Calculations with GFN1-xTB in tblite gave the density and volume per atom of 13 crystals of space group Amm2 that contain phosphorus, which are collected in this table. No calculation was needed for the mean atomic mass, which followed from the formula.

```
crystal,mean atomic mass (u),density (g/cm³),volume per atom (Å³)
AlGa3AsP3,50,3.741,22.4
Al2GaInP4,45,3.307,22.7
InB5P6,30,2.796,17.6
In4SbAsP2,90,5.202,28.6
Al2Ga2SbAs2P,62,4.378,23.5
PdB3P3,33,3.349,16.4
AlGa2SbP4,52,3.997,21.4
AlB5P6,22,2.099,17.6
Ga4SbP3,62,4.282,23.9
AlB5PN5,15,2.301,10.9
Al2Ga2SbP3,51,3.702,22.9
ScB5P6,24,2.566,15.4
Al3GaP4,34,2.630,21.7
```

Of the crystals in the table, In4SbAsP2 had the largest volume per atom, at 28.6 Å³, and AlB5PN5 the smallest, at 10.9 Å³. Where the mean atomic mass was higher, the volume per atom was usually larger too.

AlGa2SbP4 and Al2GaInP4 went against this. With a mean atomic mass of 52 u, AlGa2SbP4 exceeded Al2GaInP4, at 45 u, yet the volume per atom of AlGa2SbP4 was 21.4 Å³ and thus smaller than the 22.7 Å³ of Al2GaInP4. A mean volume per atom of 15.6 Å³ was found for the 5 crystals that contain boron, compared with 23.4 Å³ for the remaining ones. Whether every crystal listed can actually be made was not shown by these calculations. Some exist only on paper.